These are calculated values, not measured ones: maximum shift of a host atom and defect formation energy for 10 carbon interstitials, computed with PET-OMAD-S using UPET 0.3.1.

```
crystal     crystal structure                            defect  max. shift of a host atom (Å)  defect formation energy (eV)
Hf4SiCN2                 C2/m  C interstitial, cell of 25 atoms                           0.22                          0.82
BaAl2             cubic Laves  C interstitial, cell of 25 atoms                           0.26                          1.06
TiSi                     Pnma  C interstitial, cell of 33 atoms                           0.18                          1.31
CaSi2               CdI2 type  C interstitial, cell of 28 atoms                           0.69                          1.53
Hf2TiWSi8                C222  C interstitial, cell of 25 atoms                           0.34                          2.41
AlRe2B2                  Cmmm  C interstitial, cell of 26 atoms                           0.28                          2.98
Ir2RuWO8                 Cmmm  C interstitial, cell of 25 atoms                           0.93                          3.12
ZrHf3Ti2N6               P2/m  C interstitial, cell of 25 atoms                           1.30                          4.36
ZrHf3N4                  Pmmm  C interstitial, cell of 33 atoms                           1.41                          4.48
TaC                 rock salt  C interstitial, cell of 33 atoms                           0.35                          6.45
```

The C interstitial in TiSi sits at the low end with a maximum shift of a host atom of 0.18 Å, and the C interstitial in ZrHf3N4 at the high end with 1.41 Å. There is a tendency for the maximum shift of a host atom to be larger where the defect formation energy is higher. An exception to this is the C interstitial in AlRe2B2 compared with the C interstitial in CaSi2. Its defect formation energy is higher (2.98 eV against 1.53 eV), and still its maximum shift of a host atom (0.28 Å) is smaller than that of the C interstitial in CaSi2 (0.69 Å). The same happens with the C interstitial in TaC and the C interstitial in Ir2RuWO8. Although the C interstitial in TaC has the higher defect formation energy, 6.45 eV against 3.12 eV, its maximum shift of a host atom of 0.35 Å is smaller than that of the C interstitial in Ir2RuWO8, which is 0.93 Å.

Only neutral defects are considered, with the pure elements as the source and sink of atoms.